**Computed mean nearest-neighbour distance and density for a set of crystals that contain indium**

Calculations with vdW-DF-cx, carried out in SIESTA, gave the mean nearest-neighbour distance and density of 10 crystals that contain indium shown in the table. The mean atomic mass was not calculated but followed directly from the formula of each crystal.

| crystal | mean atomic mass (u) | mean nearest-neighbour distance (Å) | density (g/cm³) |
|---|---|---|---|
| InS (C2/m) | 73.4 | 2.562 | 5.376 |
| Al2InNi (P2/m) | 56.9 | 2.612 | 5.690 |
| AlInCu2SeS3 (P1) | 55.5 | 2.335 | 4.428 |
| InSbTe3 (C2/m) | 123.9 | 2.994 | 6.547 |
| InSnTe2 (P4/mmm) | 122.2 | 3.152 | 6.457 |
| In2CdSe4 (I-4) | 94.0 | 2.634 | 5.511 |
| In2Te3 (R-3m) | 122.5 | 2.972 | 6.582 |
| GaInSb2 (P3m1) | 107.0 | 2.742 | 5.452 |
| AlIn2N3 (P-3m1) | 49.8 | 2.219 | 7.227 |
| Li2InRh (F-43m) | 57.9 | 2.728 | 6.154 |

With 3.152 Å, InSnTe2 showed the largest mean nearest-neighbour distance of all entries. At the other end, the mean nearest-neighbour distance of AlIn2N3 was 2.219 Å. When the crystals were compared pairwise, the one with the higher mean atomic mass usually also had the larger mean nearest-neighbour distance. Compared with Al2InNi, InS had a higher mean atomic mass (73.4 u against 56.9 u) but a smaller mean nearest-neighbour distance (2.562 Å against 2.612 Å), contrary to the trend.